## Project table of crystals that contain oxygen with minimum optical phonon frequency, mean nearest-neighbour distance and density

The table below lists the minimum optical phonon frequency, mean nearest-neighbour distance and density of 11 crystals that contain oxygen, all calculated with MACE-MPA-0+D3(BJ) in MACE 0.3.16.

| crystal | min. optical phonon at Γ (cm⁻¹) | mean nearest-neighbour distance (Å) | density (g/cm³) |
|---|---|---|---|
| LaGaB2O6 (R3) | 102 | 1.549 | 4.6 |
| Mg2ZnCdO4 (R3m) | 96 | 2.155 | 5.8 |
| SrCaHf2O6 (P4mm) | −66 | 2.139 | 6.9 |
| Ca2ScNbO6 (P4/mmm) | −161 | 2.120 | 4.0 |
| CaHfAl2O6 (P4/mmm) | −172 | 1.968 | 6.3 |
| BaZrAl2O6 (I-42m) | −240 | 2.031 | 5.8 |
| CaHfSnPbO6 (F-43m) | −208 | 2.210 | 7.8 |
| ErYV2O8 (I-4) | 120 | 1.853 | 5.6 |
| BaSrNb4O12 (P2/m) | −97 | 2.080 | 4.7 |
| LaLuO3 (P2_1/m) | 75 | 2.242 | 8.4 |
| Sr2PbO4 (I4/mmm) | −66 | 2.194 | 6.5 |

No crystal in the table has a density above that of LaLuO3 (8.4 g/cm³) or below that of Ca2ScNbO6 (4.0 g/cm³). Where the mean nearest-neighbour distance is larger, the density is usually higher too. For Ca2ScNbO6 and CaHfAl2O6 the rule breaks down. The mean nearest-neighbour distance is 2.120 Å for Ca2ScNbO6 and 1.968 Å for CaHfAl2O6, while the density is 4.0 g/cm³ for Ca2ScNbO6 and 6.3 g/cm³ for CaHfAl2O6, so the density of Ca2ScNbO6 is lower. If we take only the 3 crystals that contain hafnium, the density averages 7.0 g/cm³. Over the remaining crystals it averages 5.7 g/cm³. The mean nearest-neighbour distance barely differs between SrCaHf2O6 (2.139 Å) and Ca2ScNbO6 (2.120 Å). The density does: 6.9 g/cm³ against 4.0 g/cm³. Phonon frequencies below zero in this table are imaginary frequencies. They mean the structure is not stable in this form, so do not treat it as a finished result. Calculations of this kind do not tell us whether all of these crystals can be made, and some of them exist only on paper.